Calculations with GFN1-xTB, performed in tblite 0.8.0, yield the outward shift of the neighbours and maximum shift of a host atom of the 8 point defects in crystals that contain indium listed below.

| crystal | crystal structure | defect | mean outward shift of neighbours (Å) | max. shift of a host atom (Å) |
|---|---|---|---|---|
| Ga3InO6 | Cm | O vacancy (site 5 of 6), cell of 29 atoms | 0.038 | 0.4 |
| AlIn2P3 | P3m1 | In vacancy (site 2 of 2), cell of 23 atoms | -0.169 | 0.2 |
| Al2InP3 | Pmm2 | P vacancy (site 3 of 4), cell of 23 atoms | -0.192 | 0.9 |
| In7As2P5 | Imm2 | As-on-In antisite (site 4 of 4), cell of 28 atoms | -0.264 | 0.3 |
| InP | wurtzite | P-on-In antisite, cell of 36 atoms | -0.325 | 0.5 |
| In4As3P | R3m | As vacancy (site 2 of 3), cell of 31 atoms | -0.554 | 0.7 |
| In4SbP3 | Amm2 | In vacancy (next to 3 P and 1 Sb), cell of 31 atoms | -0.732 | 2.2 |
| InAs | zinc blende | In vacancy, cell of 31 atoms | -0.974 | 1.0 |

The largest maximum shift of a host atom in the table belongs to the In vacancy in In4SbP3, with 2.2 Å, and the smallest to the In vacancy in AlIn2P3, with 0.2 Å. The maximum shift of a host atom and the outward shift of the neighbours tend to move in opposite directions across the table. An exception is the P vacancy in Al2InP3 compared with the P-on-In antisite in InP. Although the P vacancy in Al2InP3 has the larger maximum shift of a host atom, 0.9 Å against 0.5 Å, its outward shift of the neighbours of -0.192 Å is larger than the -0.325 Å of the P-on-In antisite in InP.